Using rSCAN in VASP, we calculated the mean nearest-neighbour distance, effective electron mass and band gap of 8 crystals that contain phosphorus, and the results are collected in the table below.

| crystal | structure | mean nearest-neighbour distance (Å) | electron mass (mₑ) | band gap (eV) |
|---|---|---|---|---|
| CaMgPb2P4 | I-4 | 2.62 | 0.15 | 0.8 |
| In3As2P | P3m1 | 2.60 | 0.02 | 0.3 |
| In4AsP3 | Cm | 2.56 | 0.06 | 0.8 |
| Al3InSbP3 | Pmm2 | 2.45 | 0.30 | 1.2 |
| Al4SbAs2P | Pmm2 | 2.44 | 0.29 | 1.0 |
| Al4As3P | Amm2 | 2.42 | 0.31 | 1.6 |
| MgSiP2 | I-42d | 2.32 | 0.35 | 1.6 |
| HgSiPN | P3m1 | 1.98 | 0.12 | 0.3 |

- The effective electron mass spans the range from 0.02 mₑ for In3As2P to 0.35 mₑ for MgSiP2.
- Where the effective electron mass is larger, the band gap is usually larger as well.
- The comparison of HgSiPN with In4AsP3 goes against the trend. With 0.12 mₑ to 0.06 mₑ, HgSiPN has the larger effective electron mass, but with 0.3 eV to 0.8 eV, its band gap is the smaller of the two.
- If the table is split in two, the 3 crystals that contain aluminium average 0.30 mₑ in effective electron mass, while the remaining ones average 0.14 mₑ.